### Distance to the site's neighbours and substitution energy: results for point defects in crystals that contain nickel

This table holds distance to the site's neighbours and substitution energy for 10 point defects in crystals that contain nickel. The calculations used r2SCAN as implemented in VASP 6.6.1.

```
crystal,crystal structure,defect,mean distance to neighbours (Å),substitution energy (eV)
Ni,fcc,"Nb-doped, cell of 27 atoms",2.51,-0.5
Al3NiCu,P-3m1,"Au-doped, cell of 30 atoms",2.66,-0.2
NiCu2,fluorite,"Mn-doped, cell of 24 atoms",2.47,-0.1
Ni3Si,Cu3Au type,"Pt-doped, cell of 32 atoms",2.53,0.1
Co3NiSi8,Pm-3m,"Ga-doped, cell of 24 atoms",2.36,0.6
ThNi2B2C,I4/mmm,"Cu-doped, cell of 30 atoms",2.17,0.8
KNiF3,cubic perovskite,"In-doped, cell of 30 atoms",2.11,0.8
AlNi7,Fm-3m,"Zn-doped, cell of 32 atoms",2.48,1.1
CoNi3Si2,Pmc2_1,"As-doped, cell of 24 atoms",2.43,1.2
AlNi,CsCl type,"Mg-doped, cell of 32 atoms",2.54,2.1
```

There is no clear trend between substitution energy and distance to the site's neighbours among these crystals. Across the table, the distance to the site's neighbours ranges from 2.11 Å for In-doped KNiF3 to 2.66 Å for Au-doped Al3NiCu. All defects are neutral, and their energies refer to exchange of atoms with the pure elements.